Each row of the table is one of 17 films that contain nickel. The columns hold work function, mean nearest-neighbour distance and surface energy. These were obtained from calculations with PBEsol in VASP.

| crystal | crystal structure | film | work function (eV) | mean nearest-neighbour distance (Å) | surface energy (J/m²) |
|---|---|---|---|---|---|
| NiCu(110) | P4/mmm | 10.5 Å | 4.981 | 2.44 | 2.3 |
| AlNiCu(110) | I4mm | 10.3 Å | 4.873 | 2.42 | 1.7 |
| Zr2ZnAl2Ni(010) | C2/m | 7.6 Å | 4.069 | 2.54 | 1.9 |
| Al2NiRh(110) | P4/mmm | 4.1 Å | 4.842 | 2.47 | 2.0 |
| FeNi4Pd2(100) | C2/m | 12.7 Å | 4.787 | 2.46 | 2.2 |
| NiPd(10-10) | R-3m | 3.8 Å | 4.982 | 2.45 | 2.1 |
| Al3NiCu(11-20) | P3m1 | 8.1 Å | 4.700 | 2.40 | 1.6 |
| CoNi(10-10) | R-3m | 3.5 Å | 4.782 | 2.35 | 2.8 |
| NiPdBi2(11-20) | P-3m1 | 8.4 Å | 4.398 | 2.64 | 0.9 |
| NiCu3Ru(110) | I4mm | 3.6 Å | 4.846 | 2.39 | 2.2 |
| Ni2AuSn(110) | Heusler | 6.5 Å | 4.899 | 2.59 | 1.3 |
| NiSi2(11-20) | P-3m1 | 4.3 Å | 4.711 | 2.26 | 1.3 |
| Ni3Ru(100) | Pmmn | 8.2 Å | 5.245 | 2.46 | 2.3 |
| VCoNiSi3(11-20) | R3m | 5.7 Å | 4.638 | 2.27 | 2.3 |
| Al2NiCu(100) | Imm2 | 4.1 Å | 4.571 | 2.42 | 1.8 |
| NiW(110) | P4/mmm | 5.6 Å | 4.463 | 2.55 | 3.2 |
| TiNiSi2(100) | Pmmn | 7.7 Å | 4.643 | 2.33 | 1.5 |

No clear tendency links the mean nearest-neighbour distance to the surface energy in these data. Compare Zr2ZnAl2Ni(010) with NiW(110). Their mean nearest-neighbour distance values, 2.54 Å and 2.55 Å, are nearly the same. Their surface energy values, 1.9 J/m² and 3.2 J/m², are clearly different. The mean nearest-neighbour distance ranges from 2.26 Å for NiSi2(11-20) to 2.64 Å for NiPdBi2(11-20).